Calculated density of states near the Fermi level and distance to the site's neighbours for point defects in crystals that contain oxygen

This update covers 9 point defects in crystals that contain oxygen, with the density of states near the Fermi level and distance to the site's neighbours of each calculated with r2SCAN in the unnamed code.

```
crystal	crystal structure	defect	DOS within 0.4 eV of the Fermi level (states/eV per atom)	mean distance to neighbours (Å)
CoPtO2	R-3m	Zr-doped, cell of 28 atoms	0.28	2.07
MgCu2O3	Pmmn	16.7% C	0.33	2.09
SrCu2O3	Cmmm	16.7% F	0.30	2.11
BaFeO3	P6_3/mmc	S-doped, cell of 30 atoms	0.25	2.23
RuO2	Pa-3	25% Bi	0.57	2.35
Ti5Ge3O	P6_3/mcm	Mn-doped, cell of 36 atoms	0.56	2.55
La3AlO	Pm-3m	S-doped, cell of 40 atoms	0.67	2.70
La5Sn3O	I4/mcm	Cl-doped, cell of 36 atoms	0.83	2.75
Zr5Ga3O	P6_3/mcm	Sn-doped, cell of 36 atoms	0.54	2.77
```

None of the other crystals reaches the distance to the site's neighbours of Sn-doped Zr5Ga3O, which is 2.77 Å, and none goes below that of Zr-doped CoPtO2, which is 2.07 Å. Where the distance to the site's neighbours is larger, the density of states near the Fermi level is usually higher too. Compare S-doped BaFeO3 with MgCu2O3 with 16.7% C. The distance to the site's neighbours is larger for S-doped BaFeO3 (2.23 Å against 2.09 Å), but the density of states near the Fermi level of S-doped BaFeO3 is lower (0.25 states/eV per atom against 0.33 states/eV per atom). With a distance to the site's neighbours of 2.75 Å for Cl-doped La5Sn3O and 2.77 Å for Sn-doped Zr5Ga3O, the two are close, yet the density of states near the Fermi level is 0.83 states/eV per atom for Cl-doped La5Sn3O and 0.54 states/eV per atom for Sn-doped Zr5Ga3O.